Calculated band gaps for crystals that contain oxygen

This table gives 7 crystals that contain oxygen with their band gaps, calculated in VASP 6.6.1 with PBEsol+U. Geometries come from an earlier relaxation with PBE. Mean atomic mass is not a calculated result. It follows from the formula.

| crystal | structure | band gap (eV) | mean atomic mass (u) |
|---|---|---|---|
| Li2O | Pn-3m | 2.6 | 10 |
| VAlO4 | I-4m2 | 0.8 | 24 |
| ZrTiO4 | P2_1/m | 3.3 | 34 |
| TiSnO4 | I-4m2 | 2.7 | 38 |
| Cu2O | Pn-3m | 0.7 | 48 |
| TiWO4 | I-4m2 | 0.0 | 49 |
| BaSrHfNbO6 | Pmmm | 0.0 | 59 |

- Mean atomic mass tends to be lower where band gap is larger.
- ZrTiO4 and Li2O go against this: ZrTiO4 has the larger band gap (3.3 eV against 2.6 eV) but the higher mean atomic mass (34 u against 10 u).
- The same holds for TiSnO4 and VAlO4, with 2.7 eV and 0.8 eV for band gap, and 38 u and 24 u for mean atomic mass. So TiSnO4 combines the larger band gap with the higher mean atomic mass.